Computed density and volume per atom for crystals of space group C2/c

Using MACE-MPA-0 in MACE, density and volume per atom were calculated for 15 crystals of space group C2/c, and the table gives the results.

| crystal | density (g/cm³) | volume per atom (Å³) |
|---|---|---|
| SrCa2Te3 | 4.413 | 34.528 |
| Pb3TeSe2 | 7.844 | 32.005 |
| KSbS2 | 2.979 | 31.352 |
| SiSn | 4.491 | 27.140 |
| NaMgAlSe3 | 3.389 | 25.415 |
| NaMgAlS3 | 2.199 | 21.453 |
| GeO2 | 3.397 | 17.049 |
| K2CO3 | 2.288 | 16.720 |
| NaLiC2 | 1.534 | 14.602 |
| Co2Pd | 9.800 | 12.667 |
| ZnP2O6 | 3.412 | 12.077 |
| NaMgAlO3 | 2.830 | 11.958 |
| MgRuO3 | 4.870 | 11.824 |
| Li2CO3 | 2.014 | 10.152 |
| Ni4B3 | 7.521 | 8.427 |

Across the table, the volume per atom and the density vary without a clear connection. Formula used: density = mean atomic mass / volume per atom, times 1.6605 to convert from u/Å³ to g/cm³.

For the 6 crystals that contain oxygen, the mean volume per atom comes to 13.297 Å³. The other crystals give a mean of 23.065 Å³. The volume per atom is largest for SrCa2Te3 (34.528 Å³) and smallest for Ni4B3 (8.427 Å³).